The table lists the elastic constant C12 and elastic constant C11 of 10 crystals of three elements, as calculated with MACE-MPA-0 in MACE.

```
crystal          structure  C12 (GPa)  C11 (GPa)
TaNbMo2            Heusler     159.63     468.95
HfGa2Co2            I4/mmm     137.50     166.40
Al5As4P                I-4      61.94     128.59
Ca2LiTl            Heusler      16.31      37.81
Mn5CdS              P4/mmm      89.09     119.33
Zn3HgO4               P3m1      85.65     144.18
Na4PtO4               I4/m      17.90      49.17
BaSnO3    cubic perovskite      76.01     246.63
ZnCoTe2               R-3m      40.05     101.96
Bi2SO2              I4/mmm      76.74     164.74
```

Of all crystals listed, TaNbMo2 has the highest elastic constant C12 (159.63 GPa), while Ca2LiTl has the lowest (16.31 GPa). The elastic constant C11 broadly follows the elastic constant C12: where the elastic constant C12 is higher, the elastic constant C11 is mostly higher too. The tendency does not hold for every pair. For Mn5CdS, the elastic constant C12 is higher than for BaSnO3 (89.09 GPa and 76.01 GPa), but the elastic constant C11 is lower (119.33 GPa and 246.63 GPa).